# Computed work function, surface energy and mean nearest-neighbour distance for films with (100) faces

Here we compare 7 films with (100) faces by their work function, surface energy and mean nearest-neighbour distance. Every value comes from an LDA calculation in VASP 6.6.1.

| crystal | crystal structure | film | work function (eV) | surface energy (J/m²) | mean nearest-neighbour distance (Å) |
|---|---|---|---|---|---|
| W3Mo2(100) | C2/m | 6.4 Å | 4.644 | 3.93 | 2.5854 |
| Mg2ZnO3(100) | P2_1/m | 10.2 Å | 5.533 | 3.00 | 1.9651 |
| LaNiBN(100) | P4/nmm | 5.6 Å | 3.203 | 1.92 | 1.8127 |
| VIrO4(100) | Cmmm | 9.4 Å | 6.207 | 1.42 | 1.8771 |
| InPt2As(100) | Pmn2_1 | 3.7 Å | 4.598 | 1.02 | 2.5014 |
| Cu2IN(100) | I-4m2 | 3.5 Å | 5.285 | 0.59 | 1.9265 |
| Rb2PdTe2(100) | Immm | 4.0 Å | 3.716 | 0.55 | 2.8146 |

The largest mean nearest-neighbour distance belongs to Rb2PdTe2(100) (2.8146 Å) and the smallest to LaNiBN(100) (1.8127 Å). This set of crystals reveals no clear connection between the surface energy and the mean nearest-neighbour distance.